None of the values in this table are measured. The maximum atomic spin moment and gap between filled and empty levels of these 6 bismuth-doped crystals come from r2SCAN calculations carried out in VASP.

<table>
<tr><th>crystal</th><th>crystal structure</th><th>defect</th><th>max. spin moment of an atom (μB)</th><th>gap between filled and empty levels (eV)</th></tr>
<tr><td>CaCl2</td><td>Pnnm</td><td>Bi-doped, cell of 24 atoms</td><td>0.5</td><td>1.455</td></tr>
<tr><td>Mg3SeS2</td><td>P3m1</td><td>Bi-doped, cell of 24 atoms</td><td>0.4</td><td>0.000</td></tr>
<tr><td>MgSe</td><td>zinc blende</td><td>Bi-doped, cell of 54 atoms</td><td>0.3</td><td>0.000</td></tr>
<tr><td>MgCdTe2</td><td>P3m1</td><td>Bi-doped, cell of 36 atoms</td><td>0.3</td><td>0.000</td></tr>
<tr><td>Ge2SnO6</td><td>C2/c</td><td>Bi-doped, cell of 36 atoms</td><td>0.2</td><td>0.329</td></tr>
<tr><td>BeSiN2</td><td>Pna2_1</td><td>Bi-doped, cell of 64 atoms</td><td>0.2</td><td>0.769</td></tr>
</table>

The gap between filled and empty levels and the maximum atomic spin moment of these crystals do not follow each other in any clear way. Among the crystals that contain magnesium, of which there are 3, the gap between filled and empty levels averages 0.000 eV. The rest of the table averages 0.851 eV.